The table gives calculated formation energy, volume per atom and minimum direct gap for 14 crystals that contain lead. The calculations were done in VASP at the LDA level.

| crystal | formation energy (eV/atom) | volume per atom (Å³) | minimum direct gap (eV) |
|---|---|---|---|
| La2HfPbO6 (P2_1/c) | -3.320 | 14.911 | 2.7 |
| Ba4Zr3PbO12 (Im-3m) | -3.295 | 14.600 | 2.6 |
| SrHfTiPbO6 (I-4) | -3.248 | 12.413 | 2.6 |
| LiLaTi4Pb2O12 (I4/mmm) | -3.034 | 11.479 | 1.9 |
| ZrSnPb2O6 (P4/mmm) | -2.257 | 13.572 | 2.4 |
| NbGaPb2O6 (Amm2) | -2.224 | 12.341 | 1.8 |
| Si2SnPbO8 (Pmmm) | -2.216 | 10.162 | 1.0 |
| BaSrPb2O6 (Imm2) | -2.096 | 14.830 | 0.4 |
| SiSnPbO6 (P2) | -1.733 | 19.215 | 1.6 |
| CsPbBr3 (Amm2) | -1.534 | 37.192 | 1.4 |
| KLiPb2Cl6 (P4/mmm) | -1.336 | 33.392 | 1.5 |
| Mg2Pb3SeS4 (Imm2) | -0.900 | 22.644 | 0.9 |
| Pb4TeSe3 (Imm2) | -0.331 | 35.134 | 0.8 |
| Pb4Te3Se (P-43m) | -0.090 | 43.359 | 0.5 |

Crystals with a higher formation energy mostly also have a larger volume per atom. Si2SnPbO8 and La2HfPbO6 depart from this pattern. The formation energy is higher for Si2SnPbO8 (-2.216 eV/atom) than for La2HfPbO6 (-3.320 eV/atom), yet the volume per atom of Si2SnPbO8, at 10.162 Å³, is smaller than the 14.911 Å³ found for La2HfPbO6. NbGaPb2O6 and Ba4Zr3PbO12 also break the pattern: NbGaPb2O6 has the higher formation energy (-2.224 eV/atom against -3.295 eV/atom), yet its volume per atom of 12.341 Å³ is smaller than the 14.600 Å³ of Ba4Zr3PbO12. The volume per atom ranges from 10.162 Å³ for Si2SnPbO8 up to 43.359 Å³ for Pb4Te3Se.

We should keep in mind that LDA usually underestimates volumes slightly, and so overestimates densities slightly. Keep in mind that these calculations cannot show whether every one of these crystals can be made. Some are only known on paper.